This table covers 8 crystals that contain silicon. Their Poisson's ratio, shear modulus, longitudinal speed of sound and volume per atom were obtained from calculations with PBEsol in VASP 6.6.1.

```json
[
  {"crystal": "ThNi2Si2 (I4/mmm)", "Poisson's ratio": 0.288, "shear modulus (GPa)": 80.84, "longitudinal speed of sound (km/s)": 5.6, "volume per atom (Å³)": 15.499},
  {"crystal": "HfSi5N8 (F-43m)", "Poisson's ratio": 0.277, "shear modulus (GPa)": 144.43, "longitudinal speed of sound (km/s)": 9.1, "volume per atom (Å³)": 9.146},
  {"crystal": "SiSe2 (Cc)", "Poisson's ratio": 0.216, "shear modulus (GPa)": 13.90, "longitudinal speed of sound (km/s)": 3.2, "volume per atom (Å³)": 26.890},
  {"crystal": "HfPdSi (Pnma)", "Poisson's ratio": 0.268, "shear modulus (GPa)": 102.05, "longitudinal speed of sound (km/s)": 5.4, "volume per atom (Å³)": 15.733},
  {"crystal": "Sr2SiGeO6 (Pmma)", "Poisson's ratio": 0.214, "shear modulus (GPa)": 140.68, "longitudinal speed of sound (km/s)": 8.1, "volume per atom (Å³)": 10.399},
  {"crystal": "HfSi2 (Cmcm)", "Poisson's ratio": 0.210, "shear modulus (GPa)": 101.96, "longitudinal speed of sound (km/s)": 5.8, "volume per atom (Å³)": 15.893},
  {"crystal": "Zn3Si2GeN6 (C2/m)", "Poisson's ratio": 0.289, "shear modulus (GPa)": 116.25, "longitudinal speed of sound (km/s)": 7.8, "volume per atom (Å³)": 8.881},
  {"crystal": "ZnCdSi2As4 (I-4)", "Poisson's ratio": 0.275, "shear modulus (GPa)": 37.52, "longitudinal speed of sound (km/s)": 5.0, "volume per atom (Å³)": 22.556}
]
```

Of all entries, the largest volume per atom belongs to SiSe2 (26.890 Å³) and the smallest volume per atom to Zn3Si2GeN6 (8.881 Å³). A higher shear modulus tends to go with a smaller volume per atom, although not in every case. HfSi5N8 has a higher shear modulus than Zn3Si2GeN6 (144.43 GPa against 116.25 GPa), yet its volume per atom is larger, at 9.146 Å³ against 8.881 Å³.